For 10 crystals of space group I-4m2 that contain tellurium, the table gives the formation energy and lattice parameter a. These are calculated values, obtained with PBEsol in Quantum ESPRESSO 7.5.

```
crystal     formation energy (eV/atom)   a (Å)
PbSb2Te4                        -0.064  6.1634
SnSb2Te4                        -0.065  6.1101
GeSb2Te4                        -0.007  6.0168
GeBiAsTe4                        0.033  5.9669
Hg3Pb2Te5                       -0.091  4.7036
Hg5Te3Se2                       -0.137  4.5314
Mg2ZnTe3                        -0.661  4.4499
ZnCd2Te2Se                      -0.427  4.3931
Y2TeSe2                         -1.481  4.3270
Al2CuAsTe2                      -0.315  4.1505
```

- Of all entries, GeBiAsTe4 has the highest formation energy (0.033 eV/atom) and Y2TeSe2 has the lowest formation energy (-1.481 eV/atom).
- Looking down the table, you will see that a higher formation energy mostly comes with a larger lattice parameter a, although not in every case.
- The trend does not hold for PbSb2Te4 compared with GeBiAsTe4. Although PbSb2Te4 has the larger lattice parameter a, 6.1634 Å against 5.9669 Å, its formation energy of -0.064 eV/atom is lower than the 0.033 eV/atom of GeBiAsTe4.
- Among these crystals, 3 contain selenium. Their mean formation energy is -0.682 eV/atom, while the rest have a mean formation energy of -0.167 eV/atom.
- Consider GeSb2Te4 -0.007 eV/atom, SnSb2Te4 -0.065 eV/atom, PbSb2Te4 -0.064 eV/atom. Only one element differs between neighbours, moving down a group, and the formation energy changes direction along the way.